The volume per atom and density of 12 crystals that contain nitrogen were calculated with AM05, using ABINIT, and are collected in the table. Unlike the other columns, the mean atomic mass comes directly from the formula.

\begin{tabular}{lrrr}
\hline
crystal & volume per atom (Å³) & density (g/cm³) & mean atomic mass (u) \\
\hline
BN (WC type) & 5.77 & 3.6 & 12.41 \\
BN (wurtzite) & 5.87 & 3.5 & 12.41 \\
BN (zinc blende) & 5.85 & 3.5 & 12.41 \\
B2PN (R3m) & 8.69 & 3.2 & 16.65 \\
Al5GaN6 (R3) & 10.60 & 3.8 & 24.06 \\
Al2PN (R3m) & 14.92 & 2.8 & 24.74 \\
Al5InN6 (R3) & 11.19 & 4.1 & 27.81 \\
YAlBN3 (P3m1) & 11.12 & 4.2 & 28.12 \\
Ge2SiN4 (spinel) & 9.37 & 5.8 & 32.77 \\
ZrN (NiAs type) & 11.75 & 7.4 & 52.62 \\
Hf2SiN4 (spinel) & 11.39 & 9.2 & 63.01 \\
InN (wurtzite) & 15.55 & 6.9 & 64.41 \\
\hline
\end{tabular}

There is a general tendency for the mean atomic mass to increase with the density. Compare BN (WC type) with Al2PN: the density is 3.6 g/cm³ and 2.8 g/cm³ respectively, so BN (WC type) has the higher density, yet its mean atomic mass is lower (12.41 u against 24.74 u). Although the atoms of Al2PN are heavier, it is the less dense of the two because they take up more room: 14.92 Å³ per atom against 5.77 Å³ for BN (WC type). The highest density belongs to Hf2SiN4 (9.2 g/cm³) and the lowest to Al2PN (2.8 g/cm³).